**Crystals of three elements compared by elastic constant C33 and density**

For 14 crystals of three elements the table gives elastic constant C33 and density. The numbers were calculated with LDA, run in Quantum ESPRESSO.

| crystal | structure | C33 (GPa) | density (g/cm³) |
|---|---|---|---|
| InB2N3 | P3m1 | 721.04 | 5.8 |
| Hf2TaC3 | P-3m1 | 555.81 | 13.8 |
| B2PN | P-4m2 | 525.03 | 3.3 |
| AlInO3 | P6_3/mmc | 342.07 | 6.0 |
| ScInO3 | P6_3/mmc | 273.71 | 5.6 |
| ZrGeO4 | I-4m2 | 271.88 | 5.2 |
| YGaN2 | P3m1 | 192.33 | 5.5 |
| BeHgS2 | R3m | 183.01 | 6.1 |
| ZrCdO3 | R-3 | 182.24 | 6.6 |
| LiBS2 | P3m1 | 134.94 | 2.4 |
| AlIn2As3 | P-3m1 | 105.25 | 6.5 |
| CdPb2S3 | P-3m1 | 102.32 | 7.6 |
| Al2InAs3 | I-4m2 | 100.25 | 4.6 |
| In3AsP2 | I-4m2 | 94.98 | 5.2 |

Plot density against elastic constant C33 for this set and you get a scatter without an obvious trend. Looking at elastic constant C33, the range runs from 94.98 GPa for In3AsP2 up to 721.04 GPa for InB2N3. The 3 crystals that contain nitrogen have a mean elastic constant C33 of 479.47 GPa. For the others it is 213.31 GPa.

LDA tends to give slightly smaller volumes than measured, so the densities here are likely slightly too high.